Fermi velocity and mean nearest-neighbour distance of crystals that contain molybdenum

Below are the Fermi velocity and mean nearest-neighbour distance for 15 crystals that contain molybdenum. All values come from LDA calculations that I ran in GPAW 26.7.0.

| crystal | structure | mean Fermi velocity (×10⁵ m/s) | mean nearest-neighbour distance (Å) |
|---|---|---|---|
| AgMo3 | Cu3Au type | 6.4 | 2.77 |
| TaMo | CsCl type | 8.6 | 2.75 |
| TiTaMo2 | Heusler | 5.2 | 2.72 |
| TaMo2 | I4/mmm | 8.0 | 2.71 |
| WMo2 | I4/mmm | 7.1 | 2.70 |
| WMo3 | Cmmm | 7.3 | 2.69 |
| NbWMo2 | Cmmm | 7.6 | 2.69 |
| NbMo3 | Cmmm | 7.3 | 2.68 |
| CuMo | P4/nmm | 4.2 | 2.53 |
| MoSi2 | fluorite | 4.6 | 2.50 |
| CoMo2 | fluorite | 3.4 | 2.44 |
| HfMoN2 | P4/mmm | 5.2 | 2.18 |
| HfMoN2 | P-6m2 | 2.6 | 2.17 |
| VMoC2 | R-3m | 5.2 | 2.08 |
| MoC | zinc blende | 4.0 | 1.99 |

Of all entries, AgMo3 shows the largest mean nearest-neighbour distance (2.77 Å), while MoC shows the smallest mean nearest-neighbour distance (1.99 Å). In general, a higher Fermi velocity goes with a larger mean nearest-neighbour distance in this set, with some exceptions. Not every crystal fits. Compared with TiTaMo2, NbMo3 has a higher Fermi velocity (7.3 ×10⁵ m/s versus 5.2 ×10⁵ m/s) but a smaller mean nearest-neighbour distance (2.68 Å versus 2.72 Å).